### Computed density and volume per atom for crystals of space group Pmmm

The values in the table below are the density and volume per atom of 10 crystals of space group Pmmm, calculated with PET-OMat-S using UPET. The mean atomic mass in the table is not a result of the calculations but follows directly from the formula.

| crystal | density (g/cm³) | volume per atom (Å³) | mean atomic mass (u) |
|---|---|---|---|
| HfTiSiGe | 7.98 | 17.0 | 81.8 |
| Ta3W5 | 18.02 | 16.8 | 182.8 |
| HfTi2NbSi4 | 6.27 | 15.9 | 59.9 |
| HfTi2TaSi4 | 7.46 | 15.8 | 70.9 |
| HfTi2VSi4 | 6.05 | 15.0 | 54.7 |
| Ba2LaCu3O7 | 6.43 | 14.2 | 55.1 |
| Ti2TaCoSi4 | 6.56 | 14.2 | 56.0 |
| Nb2Ni5Pd5 | 10.12 | 13.8 | 84.3 |
| Ta3NbC4 | 12.58 | 11.3 | 85.5 |
| Hf3TiO8 | 9.35 | 10.5 | 59.3 |

Between the density and the volume per atom I can see no clear relation in this table. The density follows from dividing the mean atomic mass by the volume per atom, and if the mass is in u and the volume in Å³, a factor of 1.6605 converts the result to g/cm³. Among the crystals that contain silicon, of which there are 5, the mean volume per atom comes to 15.6 Å³. The other crystals have a mean of 13.3 Å³.